Calculated band gaps for crystals of space group Immm that contain oxygen

For 13 crystals of space group Immm that contain oxygen the calculated band gaps are given below. The calculations used LAK and were run in VASP. These calculations start from structures relaxed earlier with r2SCAN. The mean atomic mass is not a calculated result. It follows directly from the formula.

```
crystal   mean atomic mass (u)  band gap (eV)
PdPb2O3                     95           0.00
Ba2PdO3                     72           0.56
Ag2PdO2                     71           0.42
Ir3RuO8                     67           0.00
Y2TaP3O                     67           0.00
ZrHf3O8                     63           4.40
Hf3SiO8                     58           3.49
Sr2PdO3                     55           0.80
Sr3Cu2O5                    47           0.00
TiRu3O8                     40           0.00
Mg2NbO3                     32           0.00
ZrTi3O8                     30           2.48
ZrSi3O8                     25           3.92
```

The 3 crystals that contain zirconium have a mean band gap of 3.60 eV, the others one of 0.53 eV. Across these crystals, the mean atomic mass does not follow the band gap in any obvious way.